Calculations with PBE, run in Quantum ESPRESSO, gave the mean nearest-neighbour distance and band gap of 9 crystals that contain scandium, which are listed in the table. The mean atomic mass in the table was not a result of the calculations but followed from the formula of each crystal.

```
crystal             mean nearest-neighbour distance (Å)  band gap (eV)  mean atomic mass (u)
ScAuGe (P6_3mc)                                   2.696          0.000                104.85
ScCd3Ag4 (Im-3m)                                  2.946          0.000                101.71
Sc3InC (Pm-3m)                                    2.464          0.000                 52.34
Y2ScIn2N5 (Immm)                                  2.333          1.268                 52.24
YScIn2O6 (P-3m1)                                  2.145          2.021                 45.95
ScCo2CuS4 (P4/mmm)                                2.356          0.000                 44.33
LaScGa2O6 (P4/mmm)                                2.066          1.846                 41.93
Sc2GaInN4 (P2/m)                                  2.232          1.604                 41.31
ScAl7N8 (Pm)                                      1.910          3.836                 21.62
```

Crystals with a larger mean nearest-neighbour distance mostly had a smaller band gap. Against this tendency, YScIn2O6 had a larger mean nearest-neighbour distance than LaScGa2O6 (2.145 Å against 2.066 Å) but a band gap that was larger (2.021 eV against 1.846 eV). The mean nearest-neighbour distance ranged from 1.910 Å for ScAl7N8 to 2.946 Å for ScCd3Ag4, so these two crystals had the smallest and the largest mean nearest-neighbour distance in the set.

We did not determine whether every crystal in the list can be made. Some of them exist only on paper, and calculations of this kind do not decide the question.